Listed below are the Young's modulus, mean nearest-neighbour distance and basal-plane thermal expansion coefficient at 300 K of 9 crystals of space group P-6m2, as calculated with PBEsol in Quantum ESPRESSO.

```
crystal  Young's modulus (GPa)  mean nearest-neighbour distance (Å)  basal-plane thermal expansion coefficient at 300 K (×10⁻⁶/K)
BaLiAs                   60.34                                2.872                                                         17.02
BaAgAs                   77.18                                2.901                                                         12.46
Al3Rh                    89.75                                2.606                                                         16.66
LaYO3                   100.22                                2.323                                                          7.18
LaScO3                  100.96                                2.208                                                          8.04
SiGe                    137.24                                2.377                                                          3.58
TiNbC2                  217.11                                2.096                                                          2.80
TiVC2                   222.20                                2.021                                                          3.81
SiC                     374.94                                1.756                                                          2.18
```

In most cases, the crystal with the higher Young's modulus has the smaller mean nearest-neighbour distance. An exception: BaAgAs has a Young's modulus of 77.18 GPa and BaLiAs one of 60.34 GPa, so the Young's modulus of BaAgAs is higher. Even so, the mean nearest-neighbour distance of BaAgAs (2.901 Å) is larger than that of BaLiAs (2.872 Å). Averaged over the 3 crystals that contain carbon, the Young's modulus is 271.42 GPa. For the remaining crystals the mean is 94.28 GPa. Of all crystals here, BaLiAs comes out with the lowest Young's modulus, 60.34 GPa. At the other end is SiC, with 374.94 GPa.